## Films that contain fluorine: electron affinity, minimum direct gap and ionisation energy

The table lists the electron affinity, minimum direct gap and ionisation energy of 12 films that contain fluorine, calculated with LDA in SIESTA.

```
crystal             crystal structure                    film  electron affinity (eV)  minimum direct gap (eV)  ionisation energy (eV)
Cd3Br4F2(100)                  I4/mmm                  11.9 Å                   5.107                      1.8                   6.896
Zr3Si3H2N6F4(010)                   –   7 Å, H at the surface                   3.249                      2.5                   5.701
ZrSiN2F2(010)                       –   7 Å, F at the surface                   3.385                      2.7                   6.071
Zr3Si3N6Cl2F4(010)                  –  7 Å, Cl at the surface                   3.250                      2.8                   5.974
Zr3Si3Br2N6F4(010)                  –  7 Å, Br at the surface                   3.074                      2.8                   5.811
Zn3Cd2F10(001)                      –  8 Å, Cd at the surface                   3.682                      3.2                   6.697
ZnF2(001)                           –  8 Å, Zn at the surface                   3.606                      4.1                   7.558
SrCdF4(11-20)                    R-3m                   7.9 Å                   2.686                      4.3                   6.769
Mg2Zn3F10(001)                      –  8 Å, Mg at the surface                   2.647                      4.6                   7.092
Li2TiF6(001)                 P4_2/mnm                   8.9 Å                   3.661                      4.8                   8.346
MgF2(110)                      rutile                  13.1 Å                   3.150                      5.9                   8.983
SrF2(001)                        Pnma                   7.4 Å                   0.371                      7.0                   7.348
```

The minimum direct gap ranges from 1.8 eV for Cd3Br4F2(100) to 7.0 eV for SrF2(001). Crystals with a larger minimum direct gap tend to have a higher ionisation energy as well.

Compare Zr3Si3N6Cl2F4(010) and Cd3Br4F2(100): minimum direct gap 2.8 eV and 1.8 eV, ionisation energy 5.974 eV and 6.896 eV. Despite the larger minimum direct gap, Zr3Si3N6Cl2F4(010) has the lower ionisation energy. Averaged over the 4 crystals that contain zirconium, the minimum direct gap is 2.7 eV, against 4.5 eV for the rest.